Calculated volume per atom and density (method PBE, code GPAW) are tabulated for 9 crystals of space group I4/mmm.

| crystal | volume per atom (Å³) | density (g/cm³) |
|---|---|---|
| Mo | 16.103 | 9.894 |
| VFe2Sn | 13.651 | 8.556 |
| ZrHfTi2N4 | 10.901 | 8.025 |
| Al3W | 15.267 | 7.200 |
| CaNi2As2 | 16.862 | 6.053 |
| Ti3Nb | 17.494 | 5.612 |
| Cs2NaAgF6 | 19.045 | 4.452 |
| CsV2P2 | 23.506 | 4.192 |
| Si2Sb2O | 27.361 | 3.832 |

Across the table, the volume per atom largely falls as the density rises. Mo has a higher density than ZrHfTi2N4, 9.894 g/cm³ against 8.025 g/cm³, but a larger volume per atom, 16.103 Å³ against 10.901 Å³. This runs against the trend. Why is Mo denser than ZrHfTi2N4 with more volume per atom? Its atoms are heavier on average, 96 u against 53 u.